Density of states near the Fermi level, work function and maximum atomic spin moment of films with (11-20) faces, calculated values

For this sheet I ran PBE calculations in GPAW 26.7.0 on 15 films with (11-20) faces. The table gives the resulting density of states near the Fermi level, work function and maximum atomic spin moment. The structures used here had already been relaxed with PBEsol.

| crystal | crystal structure | film | DOS within 0.2 eV of the Fermi level (states/eV per atom) | work function (eV) | max. spin moment of an atom (μB) |
|---|---|---|---|---|---|
| Co3Pd2Pt(11-20) | – | 8 Å, Pt at the surface | 1.25 | 5.00 | 2.0 |
| CoCuPt(11-20) | P3m1 | 6.6 Å | 1.04 | 4.69 | 1.9 |
| CoPd(11-20) | – | 8 Å, Pd at the surface | 1.14 | 4.63 | 2.0 |
| CrPtTe2(11-20) | P-3m1 | 8.4 Å | 0.70 | 4.56 | 2.9 |
| Co3Ag2Pd(11-20) | – | 8 Å, Pd at the surface | 1.08 | 4.53 | 1.9 |
| CoRh(11-20) | R-3m | 5.2 Å | 1.37 | 4.51 | 2.0 |
| FePd(11-20) | R-3m | 5.3 Å | 0.81 | 4.43 | 3.0 |
| FeNi(11-20) | WC type | 7.4 Å | 1.04 | 4.26 | 2.9 |
| CoAg(11-20) | – | 8 Å, Ag at the surface | 1.03 | 4.21 | 1.8 |
| Fe2AsI(11-20) | P-6m2 | 7.5 Å | 0.97 | 4.18 | 2.4 |
| Fe2TeSe(11-20) | P-6m2 | 7.8 Å | 1.18 | 4.14 | 1.6 |
| FeCo3Pd2(11-20) | – | 8 Å, Fe at the surface | 1.06 | 4.03 | 3.0 |
| CoCu(11-20) | R-3m | 8.6 Å | 0.97 | 3.90 | 1.8 |
| VC(11-20) | WC type | 9.8 Å | 0.70 | 3.83 | 0.3 |
| FeCo(11-20) | R-3m | 6.2 Å | 1.17 | 3.52 | 2.8 |

I looked for a connection between the work function and the maximum atomic spin moment but see none that is clear. The mean maximum atomic spin moment is 2.6 μB among the 6 crystals that contain iron and 1.8 μB among the others. Although FeNi(11-20) and CoAg(11-20) have nearly equal work functions, 4.26 eV and 4.21 eV, their maximum atomic spin moments of 2.9 μB and 1.8 μB are clearly different.